## Calculated formation energy, density, minimum direct gap and mean nearest-neighbour distance of crystals of space group P3m1

The values in the table were not taken from experiment but calculated with r2SCAN+rVV10 in VASP 6.6.1: they gave the formation energy, density, minimum direct gap and mean nearest-neighbour distance of 12 crystals of space group P3m1.

\begin{tabular}{lrrrr}
\hline
crystal & formation energy (eV/atom) & density (g/cm³) & minimum direct gap (eV) & mean nearest-neighbour distance (Å) \\
\hline
Ga3B5P2N6 & 0.062 & 3.197 & 0.20 & 1.7308 \\
SiGe3 & 0.029 & 4.646 & 0.35 & 2.4169 \\
InGe2SbTe5 & -0.153 & 6.380 & 0.69 & 2.9455 \\
InAlSb2 & -0.191 & 5.010 & 0.89 & 2.7111 \\
GaInP2 & -0.380 & 4.502 & 1.04 & 2.4058 \\
TiSiC2 & -0.243 & 3.570 & 1.21 & 1.9142 \\
HfPtSe2S2 & -1.089 & 7.481 & 1.38 & 2.5109 \\
Hf4SeS7 & -1.845 & 6.213 & 1.40 & 2.5445 \\
W2SeS3 & -0.871 & 8.047 & 1.49 & 2.4270 \\
BiTeI & -0.543 & 6.648 & 1.51 & 3.1204 \\
HfPI & -1.035 & 6.799 & 2.34 & 2.6814 \\
GaAlN2 & -1.230 & 4.766 & 3.38 & 1.9028 \\
\hline
\end{tabular}

At one end of the range stood Ga3B5P2N6, with a formation energy of 0.062 eV/atom, the highest formation energy in the table. At the other end stood Hf4SeS7, with -1.845 eV/atom. Crystals with a larger minimum direct gap mostly had a lower formation energy, though the tendency was not strict. One exception was BiTeI. Its minimum direct gap of 1.51 eV was larger than the 1.38 eV of HfPtSe2S2, but its formation energy of -0.543 eV/atom was higher than the -1.089 eV/atom of HfPtSe2S2.

Whether all of these crystals can actually be made was not settled by the calculations, and some of them exist only on paper.